Computed ionisation energy, band gap and surface energy for films that contain yttrium

The table below lists the ionisation energy, band gap and surface energy of 12 films that contain yttrium, calculated with r2SCAN in VASP.

```
crystal         crystal structure    film  ionisation energy (eV)  band gap (eV)  surface energy (J/m²)
YAsO4(110)               I4_1/amd   7.5 Å                   7.892           4.23                    1.0
YNbO4(010)                   Imm2   9.9 Å                   6.957           3.87                    0.8
YTeCl(11-20)               P6_3mc   8.5 Å                   5.558           2.16                    0.5
YAuO2(10-10)             P6_3/mmc   9.2 Å                   5.484           2.90                    0.8
Ba2YNbO6(110)               Fm-3m   5.9 Å                   5.200           2.75                    1.3
YOF(100)                   P4/nmm   9.5 Å                   5.071           4.20                    1.2
YScO3(010)                 P2_1/m   7.5 Å                   5.032           3.83                    1.3
LuYO3(11-20)                 P3m1   3.6 Å                   4.866           3.21                    1.4
YSc2In2N5(010)               Imm2   6.9 Å                   4.004           1.22                    1.1
YSc4N5(100)                  C2/m  18.8 Å                   3.886           0.54                    3.2
YN(001)                 rock salt  12.1 Å                   3.326           0.63                    1.1
YScN2(100)                 P4/nmm   8.4 Å                   2.782           0.21                    2.6
```

As a general tendency, rather than a rule, the crystals with a higher ionisation energy are also those with a larger band gap. The tendency does not hold for YTeCl(11-20) and YScO3(010). The ionisation energy is 5.558 eV for YTeCl(11-20) and 5.032 eV for YScO3(010), but the band gap of YTeCl(11-20), 2.16 eV, is smaller than the 3.83 eV of YScO3(010). Averaged over the 4 crystals that contain nitrogen, the band gap is 0.65 eV. For the others, the mean is 3.39 eV.